## The band gaps of crystals that contain indium

Calculations with HSE06 in VASP supplied the band gaps of the 7 crystals that contain indium shown in the table. The crystal structures were relaxed beforehand with PBEsol. The column for mean atomic mass reflects only the formula of each crystal, not any calculated property.

\begin{tabular}{lrrr}
\hline
crystal & structure & mean atomic mass (u) & band gap (eV) \\
\hline
GaInTe2 & I4/mcm & 109.9 & 0.000 \\
AlIn3Sb3P & R3m & 96.0 & 0.908 \\
ScGa3In2N6 & Pm & 47.3 & 1.688 \\
Al4InSb2As3 & R3m & 69.1 & 1.173 \\
InBiS2 & P-6m2 & 97.0 & 0.000 \\
CuInS2 & P6\_3/mmc & 60.6 & 2.080 \\
Ga3InN4 & P-43m & 47.5 & 2.199 \\
\hline
\end{tabular}

The mean atomic mass hardly distinguishes AlIn3Sb3P from InBiS2, at 96.0 u and 97.0 u, whereas the band gap differs clearly: 0.908 eV against 0.000 eV. Where the mean atomic mass is higher, the band gap is usually smaller. One departure from the trend concerns CuInS2 and ScGa3In2N6. The mean atomic mass is 60.6 u for CuInS2 and 47.3 u for ScGa3In2N6, while the band gap is 2.080 eV and 1.688 eV respectively, so the band gap of CuInS2 is larger.